This table holds densities of states near the Fermi level for 7 crystals that contain copper. The calculations used revPBE+D3(BJ) as implemented in CP2K 2026.2. Geometries were taken from an earlier relaxation with PBEsol. The mean atomic mass is not a calculated result. It follows from the formula.

```
crystal           DOS within 0.2 eV of the Fermi level (states/eV per atom)  mean atomic mass (u)
ZnCu2 (Cmcm)                                                          0.258                    64
Cu3Ag3Sn2 (Pmm2)                                                      0.263                    94
AlCuAg (P3m1)                                                         0.296                    66
CuSnO2 (P4/nmm)                                                       0.314                    54
CuAu3Sn4 (C2/m)                                                       0.327                   141
Al2Cu (Cmmm)                                                          0.338                    39
SrGaCu2 (R-3m)                                                        0.465                    71
```

Of all crystals here, SrGaCu2 has the highest density of states near the Fermi level (0.465 states/eV per atom) and ZnCu2 the lowest density of states near the Fermi level (0.258 states/eV per atom). In this set, the mean atomic mass does not follow the density of states near the Fermi level in any clear way.